Density, maximum zone-centre phonon frequency without LO shift and mean nearest-neighbour distance in a set of crystals of space group R3m

Calculations with SevenNet-0, performed in SevenNet 0.13.0, provide the density, maximum zone-centre phonon frequency without LO shift and mean nearest-neighbour distance of the 14 crystals of space group R3m tabulated below. Calculations of this kind do not show whether all of these crystals can be made. Some of them exist only on paper.

| crystal | density (g/cm³) | max. phonon at Γ, no LO shift (cm⁻¹) | mean nearest-neighbour distance (Å) |
|---|---|---|---|
| GaIn6As7 | 5.3 | 210 | 2.6362 |
| KNbSe3 | 4.3 | 264 | 2.6744 |
| Ga2Sb2As3P | 4.7 | 266 | 2.5529 |
| NaSbSeO | 5.1 | 266 | 2.5756 |
| Ti4CrFe2Ir | 8.3 | 268 | 2.5511 |
| AlGa2InSb4 | 5.0 | 273 | 2.7155 |
| LiScTe2 | 3.7 | 280 | 2.7463 |
| Ga2In5As6P | 5.2 | 297 | 2.5796 |
| Li2Cd2PN | 4.9 | 373 | 2.3621 |
| Zn4GeO5 | 5.2 | 520 | 2.0095 |
| Sc2Cd3O6 | 5.3 | 527 | 2.1619 |
| ZrHfSn2O6 | 6.7 | 727 | 2.0759 |
| Si4GeSnC4 | 4.4 | 821 | 1.9704 |
| MgSiN2 | 3.0 | 1069 | 1.8007 |

The crystals Ti4CrFe2Ir and MgSiN2 mark the two ends of the range in density, with 8.3 g/cm³ and 3.0 g/cm³, respectively. Comparing the columns for density and maximum zone-centre phonon frequency without LO shift reveals no consistent trend.